### Outward shift of the neighbours and density of states near the Fermi level for point defects in crystals that contain iridium

For 11 point defects in crystals that contain iridium I ran PBEsol calculations in VASP 6.6.1. The table shows the resulting outward shift of the neighbours and density of states near the Fermi level.

| crystal | crystal structure | defect | mean outward shift of neighbours (Å) | DOS within 0.4 eV of the Fermi level (states/eV per atom) |
|---|---|---|---|---|
| PtIr7 | Cmmm | Ir vacancy (site 3 of 4), cell of 31 atoms | -0.025 | 1.036 |
| SrIrP | P2_13 | Ir vacancy, cell of 23 atoms | 0.054 | 0.313 |
| IrRu | P4/mmm | Ir vacancy, cell of 31 atoms | -0.025 | 0.998 |
| IrMoO5 | Amm2 | Ir vacancy, +1.2% biaxial strain in the (001) plane, cell of 27 atoms | 0.114 | 0.275 |
| Al6Ni2IrRu3 | P4mm | Al vacancy (next to 6 Al, 2 Ir, 2 Ni and 4 Ru), cell of 23 atoms | -0.029 | 0.523 |
| Ir3W | P6_3/mmc | Ir vacancy, cell of 23 atoms | -0.031 | 0.559 |
| LaIrSi3 | I4mm | Si vacancy (4-fold site), cell of 24 atoms | 0.027 | 0.362 |
| Al9CuAgIr | P4mm | Ir-on-Al antisite (next to 4 Ag and 8 Al), cell of 24 atoms | -0.065 | 0.346 |
| IrRe3 | I4/mmm | Re vacancy (site 2 of 2), cell of 31 atoms | -0.031 | 0.796 |
| Lu2AgIrBi2 | R3m | Ir vacancy, cell of 23 atoms | -0.043 | 0.226 |
| NbIr2WO8 | Cmmm | O vacancy (next to 2 Ir and 1 Nb), cell of 23 atoms | -0.120 | 0.333 |

The outward shift of the neighbours tells you little about the density of states near the Fermi level in this table. I don't see a consistent pattern. Of all the entries, the Ir vacancy in PtIr7 comes out with the highest density of states near the Fermi level (1.036 states/eV per atom), while the lowest density of states near the Fermi level belongs to the Ir vacancy in Lu2AgIrBi2 (0.226 states/eV per atom).